# Crystals of space group R3m compared by band gap and effective electron mass

The following table gives calculated band gap and effective electron mass for 6 crystals of space group R3m. The calculations used PBEsol and were carried out in VASP 6.6.1. Keep in mind that the geometries come from an earlier relaxation with PBE. The mean atomic mass in the table is not a calculated result. It follows directly from the formula.

```
crystal    band gap (eV)  electron mass (mₑ)  mean atomic mass (u)
Zr2Fe2AsI           0.50                0.41                    83
Al3Ga2As5           0.80                0.06                    60
AlInCdO4            0.88                0.21                    45
CaZnPt3O8           1.35                1.24                    63
ScAl2InN4           1.50                0.55                    34
SrHfO2F2            4.52                1.78                    56
```

The largest band gap in the table belongs to SrHfO2F2, and the smallest band gap belongs to Zr2Fe2AsI. Sorting by band gap and by effective electron mass gives broadly similar orders, since crystals with a larger band gap tend to have a larger effective electron mass. When Al3Ga2As5 and Zr2Fe2AsI are compared, the tendency is reversed: Al3Ga2As5 has the larger band gap, 0.80 eV against 0.50 eV, yet its effective electron mass is smaller, 0.06 mₑ against 0.41 mₑ.